The table summarizes LDA results from Quantum ESPRESSO for the mean nearest-neighbour distance, minimum direct gap and formation energy of 8 crystals that contain zinc. The mean atomic mass is not a calculated result but follows directly from the chemical formula.

```
crystal,structure,mean nearest-neighbour distance (Å),minimum direct gap (eV),mean atomic mass (u),formation energy (eV/atom)
ZnHgS2,R3m,2.35,0.3,82.5,-0.5305
ZnCd2Te2S,Imm2,2.57,0.5,96.2,-0.4363
Zn4Te3Se,P-43m,2.50,1.0,90.4,-0.4334
Zn2BeTeSe2,P3m1,2.34,1.3,70.9,-0.5717
Zn2SeS,P3m1,2.32,1.5,60.4,-0.7613
Zn4SeS3,P3m1,2.30,1.6,54.6,-0.8250
CaZnSeS,P3m1,2.45,1.8,54.1,-1.2313
Mg2ZnTe3,I-4m2,2.69,1.8,82.8,-0.6692
```

Looking down the table, the crystals with a larger mean nearest-neighbour distance mostly show a higher mean atomic mass as well. CaZnSeS does not fit this tendency: its mean nearest-neighbour distance is larger than that of Zn2BeTeSe2 (2.45 Å against 2.34 Å), yet its mean atomic mass is lower (54.1 u against 70.9 u).